**Summary of transverse speed of sound and volume per atom for crystals of 5 elements**

The following table contains calculated values of the transverse speed of sound and volume per atom for 13 crystals of 5 elements. The calculations were performed in MACE 0.3.16 with MACE-MPA-0+D3(BJ). The mean atomic mass is included for reference. It is determined by the formula, not by the calculations.

```
crystal              transverse speed of sound (km/s)  volume per atom (Å³)  mean atomic mass (u)
LiInBiSb7Te14 (Pm)                                1.6                30.951                 123.7
Ag2HgSiTe3Se (Cm)                                 1.2                29.587                 113.3
Al3In3Sb3As2P (Cm)                                2.2                27.683                  81.0
Al3In3SbAs2P3 (Cm)                                2.6                25.059                  65.8
BaSrZrSnO6 (P4mm)                                 3.7                14.426                  53.1
BaSrZrPdO6 (F-43m)                                3.4                13.682                  51.9
BaSrTiSnO6 (I-4)                                  3.9                13.102                  48.8
BaSrZrTiO6 (I-4)                                  3.8                13.544                  46.0
HfIn4Si2GeO14 (Cm)                                2.8                13.179                  45.0
YAl2Ga4InN8 (Cm)                                  3.6                12.294                  40.5
MgSc4HfIn2O12 (C2)                                2.2                14.158                  40.2
Al2GaInCu4O8 (P2/m)                               3.1                11.334                  38.8
Mg3ZnSi2Ge2O12 (P1)                               4.1                10.738                  26.6
```

As a rule, though not without exceptions, the crystals with the larger volume per atom are those with the lower transverse speed of sound. One exception is BaSrZrSnO6, compared with HfIn4Si2GeO14. Although the volume per atom of BaSrZrSnO6 is larger (14.426 Å³ against 13.179 Å³), its transverse speed of sound (3.7 km/s) is higher than that of HfIn4Si2GeO14 (2.8 km/s). A second exception is given by BaSrZrTiO6 and Al2GaInCu4O8. Of the two, the larger volume per atom belongs to BaSrZrTiO6 (13.544 Å³, against 11.334 Å³ for Al2GaInCu4O8), while its transverse speed of sound of 3.8 km/s is nonetheless higher than the 3.1 km/s of Al2GaInCu4O8. The transverse speed of sound ranges from 1.2 km/s for Ag2HgSiTe3Se to 4.1 km/s for Mg3ZnSi2Ge2O12. BaSrZrSnO6 and MgSc4HfIn2O12 have almost equal volumes per atom, 14.426 Å³ and 14.158 Å³. Their transverse speeds of sound, however, are clearly different: 3.7 km/s and 2.2 km/s.